## Calculated work function and density of states near the Fermi level of films that contain tungsten

The work function and density of states near the Fermi level shown below were computed for 8 films that contain tungsten using PBE in Quantum ESPRESSO. Structural relaxation had been carried out beforehand with PBEsol, and these structures were used without change.

<table>
<tr><th>crystal</th><th>crystal structure</th><th>film</th><th>work function (eV)</th><th>DOS within 0.2 eV of the Fermi level (states/eV per atom)</th></tr>
<tr><td>Re2W5(110)</td><td>C2/m</td><td>12.9 Å</td><td>4.66</td><td>0.860</td></tr>
<tr><td>ReW2(001)</td><td>Fmmm</td><td>19.9 Å</td><td>4.93</td><td>0.845</td></tr>
<tr><td>NbW(010)</td><td>Cmmm</td><td>11.3 Å</td><td>4.59</td><td>0.785</td></tr>
<tr><td>Ta2RuW(110)</td><td>P4/mmm</td><td>11.2 Å</td><td>4.65</td><td>0.746</td></tr>
<tr><td>Ta2W3Si10(110)</td><td>–</td><td>11 Å, Ta at the surface</td><td>3.78</td><td>0.528</td></tr>
<tr><td>W4Mo(0001)</td><td>R-3m</td><td>18.2 Å</td><td>4.12</td><td>0.475</td></tr>
<tr><td>WSi2(110)</td><td>I4/mmm</td><td>11.3 Å</td><td>4.29</td><td>0.472</td></tr>
<tr><td>Ta2WN3(10-10)</td><td>–</td><td>9 Å, N at the surface</td><td>4.59</td><td>0.448</td></tr>
</table>

Crystals with a higher density of states near the Fermi level tend to have a larger work function as well. Not every pair follows this pattern. Although Ta2W3Si10(110) has a higher density of states near the Fermi level than Ta2WN3(10-10), 0.528 states/eV per atom versus 0.448 states/eV per atom, its work function of 3.78 eV is smaller than that of Ta2WN3(10-10), which is 4.59 eV. The density of states near the Fermi level ranges from 0.448 states/eV per atom for Ta2WN3(10-10) to 0.860 states/eV per atom for Re2W5(110).